Minimum optical phonon frequency, mean nearest-neighbour distance, minimum direct gap and maximum zone-centre phonon frequency without LO shift of crystals of space group P3m1: calculated values

This table holds calculated minimum optical phonon frequency, mean nearest-neighbour distance, minimum direct gap and maximum zone-centre phonon frequency without LO shift for 10 crystals of space group P3m1. The calculations used PBEsol and were run in the unnamed code.

```
crystal	min. optical phonon at Γ (cm⁻¹)	mean nearest-neighbour distance (Å)	minimum direct gap (eV)	max. phonon at Γ, no LO shift (cm⁻¹)
GaIn3P4	44.63	2.472	0.5	356.1
MgZn2O3	54.88	1.971	1.2	608.5
GaAlAs2	39.66	2.451	0.8	374.6
Mg2ZnCdO4	49.15	1.993	0.8	605.0
GaAlP2	52.96	2.359	1.5	459.0
SiGe2C3	140.04	1.925	3.2	833.3
Si4SnC5	98.43	1.902	2.2	920.2
Si4GeC5	130.14	1.894	2.9	912.7
GaIn5P6	34.80	2.495	0.4	356.1
Zn3HgS4	29.68	2.340	0.8	337.6
```

Crystals with a larger minimum direct gap mostly have a smaller mean nearest-neighbour distance. The tendency does not hold for GaAlP2 and Mg2ZnCdO4. With 1.5 eV against 0.8 eV, GaAlP2 has the larger minimum direct gap, but its mean nearest-neighbour distance, 2.359 Å, is larger than that of Mg2ZnCdO4, 1.993 Å. At the top of the mean nearest-neighbour distance range is GaIn5P6 with 2.495 Å, and at the bottom is Si4GeC5 with 1.894 Å.